### Table of minimum direct gaps for crystals that contain cadmium

For 16 crystals that contain cadmium, we calculated the minimum direct gaps with rSCAN in VASP, and the results are collected below. The crystal structures were relaxed beforehand with r2SCAN. Unlike the other columns, the mean atomic mass comes straight from the formula rather than from the calculations.

```
crystal,mean atomic mass (u),minimum direct gap (eV)
AlCd2AgSe4 (I-42m),84.4,1.26
ZnCdSi4O10 (Amm2),28.1,3.96
ZnCd3HgTe4Se (C222),119.3,0.71
GaCd2AgSe4 (I-42m),89.8,0.84
MgCdO2 (P4/mmm),42.2,2.72
CaCdO2 (P4/mmm),46.1,1.76
SrCd2As2 (P-3m1),92.5,0.62
CdPbSe2 (P6_3mc),119.4,1.60
ZnCdTe2 (Pmn2_1),108.2,1.32
Sc4ZnCdO8 (F-43m),34.7,3.62
Cd5HgSeS5 (P31m),83.5,1.15
BaCdAsF (P4/nmm),85.9,1.29
SrCdO2 (P4/mmm),58.0,0.83
ZnIn4CdO8 (F-43m),54.6,1.72
CdCN2 (R-3m),38.1,2.78
CdP2 (I4_122),58.1,1.76
```

In this set, SrCd2As2 has the smallest minimum direct gap, at 0.62 eV, and ZnCdSi4O10 the largest minimum direct gap, at 3.96 eV. The mean atomic mass and the minimum direct gap run roughly against each other in this table, in that a higher mean atomic mass usually comes with a smaller minimum direct gap.

This does not hold for CdPbSe2 and SrCdO2. The mean atomic mass of CdPbSe2 is higher (119.4 u against 58.0 u), but its minimum direct gap of 1.60 eV is larger than the 0.83 eV of SrCdO2. In MgCdO2 2.72 eV, CaCdO2 1.76 eV, SrCdO2 0.83 eV, where only one element moves down its group of the periodic table, the minimum direct gap goes down each time.